Here are calculated values for 12 sheets that contain tin, covering band gap, electron affinity and ionisation energy, obtained with HSE06 using VASP 6.6.1. The geometries used here come from an earlier relaxation with r2SCAN.

| crystal | band gap (eV) | electron affinity (eV) | ionisation energy (eV) |
|---|---|---|---|
| HfSn3S8 | 1.689 | 5.572 | 7.26 |
| Pt2SnTe6 | 0.852 | 4.257 | 5.11 |
| GeSnSe2S2 | 1.162 | 5.337 | 6.49 |
| ZrTiSn2S8 | 1.039 | 6.062 | 7.10 |
| ZrHfSn2S8 | 2.160 | 5.071 | 7.23 |
| TiSnS4 | 0.916 | 6.088 | 7.00 |
| SnS2 | 2.486 | 4.917 | 7.40 |
| ZrSnS4 | 1.193 | 6.046 | 7.24 |
| GeSnSe4 | 0.898 | 5.444 | 6.34 |
| Sc2Sn2S5 | 0.598 | 5.256 | 5.85 |
| Pt2SnSe4S2 | 2.453 | 4.123 | 6.58 |
| Hf3SnSe2S6 | 0.896 | 5.860 | 6.76 |

As a rough rule in this table, the band gap is larger for crystals whose ionisation energy is higher, although not every pair follows it. One pair that goes against the trend is ZrTiSn2S8 and Pt2SnSe4S2. The ionisation energy is 7.10 eV for ZrTiSn2S8 and 6.58 eV for Pt2SnSe4S2, while the band gap is 1.039 eV and 2.453 eV, so the band gap of ZrTiSn2S8 is smaller despite its higher ionisation energy. For ZrHfSn2S8 and ZrSnS4 the ionisation energy is practically the same (7.23 eV and 7.24 eV), whereas the band gap comes out at 2.160 eV and 1.193 eV respectively.